Calculations with PBE in CP2K 2026.2 give the lattice parameter b and volume per atom of the 7 crystals of space group Pmma that contain copper shown in the table.

| crystal | b (Å) | volume per atom (Å³) |
|---|---|---|
| ZrHfCu2 | 3.2441 | 17.5 |
| CuW | 2.7076 | 14.1 |
| CuPdSn2 | 4.1609 | 20.6 |
| ZrTiCu2 | 3.0930 | 16.3 |
| ZrTaCu2 | 3.1075 | 16.4 |
| CuAuSn2 | 4.2615 | 22.0 |
| ZrNbCu2 | 3.0552 | 16.5 |

At one end of the volume per atom range stands CuAuSn2 with 22.0 Å³. At the other end stands CuW with 14.1 Å³. In general, the larger the lattice parameter b, the larger the volume per atom, although the trend is not strict. The trend does not hold for every pair. ZrTiCu2 has the larger lattice parameter b (3.0930 Å against 3.0552 Å), yet its volume per atom is smaller than that of ZrNbCu2 (16.3 Å³ against 16.5 Å³).

Volumes calculated with PBE are usually slightly larger than measured ones, so the densities come out slightly too low.